## Table of maximum shift of a host atom, outward shift of the neighbours and defect formation energy for point defects in crystals that contain bromine

The table lists maximum shift of a host atom, outward shift of the neighbours and defect formation energy for 11 point defects in crystals that contain bromine. All values were calculated with PET-OMat-S in UPET.

```
crystal     crystal structure                                                                       defect  max. shift of a host atom (Å)  mean outward shift of neighbours (Å)  defect formation energy (eV)
CuAgBr2                 P-4m2                                                 Br vacancy, cell of 31 atoms                            1.5                                 −1.02                         1.727
CsAlBr4                  Pnma                                   Br vacancy (site 2 of 3), cell of 23 atoms                            0.9                                 −0.15                         3.264
Li2BrCl                  R-3m                                          Cl-on-Br antisite, cell of 28 atoms                            0.1                                 −0.11                        −0.623
Li6BrClO2              P4/mmm                                          Cl-on-Br antisite, cell of 40 atoms                            0.0                                 −0.03                        −0.666
Na2BrN                  P-6m2                                  Na vacancy (next to 6 Br), cell of 31 atoms                            0.2                                  0.03                         0.605
Cs2IBr                 I4/mmm  I-on-Br antisite, −0.8% biaxial strain in the (001) plane, cell of 32 atoms                            0.1                                  0.06                         0.519
TlBr                rock salt                                                 Tl vacancy, cell of 31 atoms                            0.1                                  0.10                        −0.422
RbTl5BrCl5               Pmmm                                   Cl vacancy (site 1 of 3), cell of 23 atoms                            0.2                                  0.14                         3.255
RbBr                rock salt                                                 Rb vacancy, cell of 31 atoms                            0.2                                  0.17                        −0.808
Hg2PBr                    R3m                                                 Br vacancy, cell of 27 atoms                            0.6                                  0.38                         2.001
LiBr                 wurtzite                                                 Br vacancy, cell of 35 atoms                            0.4                                  0.39                         0.463
```

Most pairs of crystals follow one pattern. The one with the higher defect formation energy also has the larger maximum shift of a host atom. An exception is the I-on-Br antisite in Cs2IBr. It has a higher defect formation energy than the Rb vacancy in RbBr (0.519 eV and −0.808 eV), yet a smaller maximum shift of a host atom (0.1 Å and 0.2 Å).